# Results for films that contain tungsten: work function and density of states near the Fermi level

The table lists the work function and density of states near the Fermi level of 8 films that contain tungsten. All values were calculated with WC in SIESTA. The crystal structures had been relaxed with PBEsol before these calculations.

```
crystal           crystal structure                     film  work function (eV)  DOS within 0.2 eV of the Fermi level (states/eV per atom)
WSiC2(11-20)                    R3m                    9.3 Å               4.577                                                        0.4
NbWSi4(001)                       –  12 Å, Si at the surface               4.243                                                        0.4
TiWO4(100)                    I-4m2                    5.8 Å               3.990                                                        0.5
Nb3W3Si8As4(001)                  –  12 Å, As at the surface               4.732                                                        0.5
WMoSi4(110)                    Cmme                    3.9 Å               4.940                                                        0.5
TiAl5AgW2(010)                 Fmm2                   13.5 Å               4.322                                                        0.7
WMoC(11-20)                    P3m1                    6.1 Å               4.007                                                        0.8
TaW2(001)                      Fmmm                    6.8 Å               4.652                                                        0.9
```

The work function of WMoSi4(110) is 4.940 eV, the largest in the table. The work function of TiWO4(100) is 3.990 eV, the smallest. In this table, the density of states near the Fermi level and the work function show no clear relation. Among the crystals, 4 contain silicon. Their mean work function is 4.623 eV, against 4.243 eV for the rest.